**Calculated change in volume per atom, distance to the site's neighbours and substitution energy of point defects in crystals that contain selenium**

For 9 point defects in crystals that contain selenium, the change in volume per atom, distance to the site's neighbours and substitution energy were calculated with rVV10 using the unnamed code. The results are collected in the following table.

| crystal | crystal structure | defect | change in volume (%) | mean distance to neighbours (Å) | substitution energy (eV) |
|---|---|---|---|---|---|
| WSe2 | P6_3/mmc | Sn-doped, cell of 24 atoms | 1.98 | 2.9826 | 2.75 |
| Ga8Se5S3 | P3m1 | Ge-doped, cell of 48 atoms | 0.49 | 2.5347 | 1.52 |
| TiMoSe2S2 | P3m1 | Cl-doped, cell of 24 atoms | 0.26 | 2.5542 | -0.65 |
| Ga3InTeSe3 | P3m1 | Cl-doped, cell of 32 atoms | 0.24 | 2.6570 | 0.13 |
| Ge8Se7S | Pm | Br-doped, cell of 32 atoms | -0.04 | 2.9407 | 0.16 |
| AlSe | P6_3mc | As-doped, cell of 48 atoms | -0.31 | 2.4336 | 1.68 |
| SnSe2 | CdI2 type | Lu-doped, cell of 27 atoms | -0.35 | 2.8280 | -2.58 |
| ZrSn3Se8 | P2/m | Al-doped, cell of 36 atoms | -1.65 | 2.6445 | -0.62 |
| HfSe2 | CdI2 type | Mo-doped, cell of 27 atoms | -1.83 | 2.6549 | 3.27 |

The table does not suggest any clear connection between the change in volume per atom and the distance to the site's neighbours. The distance to the site's neighbours ranges from 2.4336 Å for As-doped AlSe to 2.9826 Å for Sn-doped WSe2. The defects are neutral, and their energies refer to atoms exchanged with the pure elements.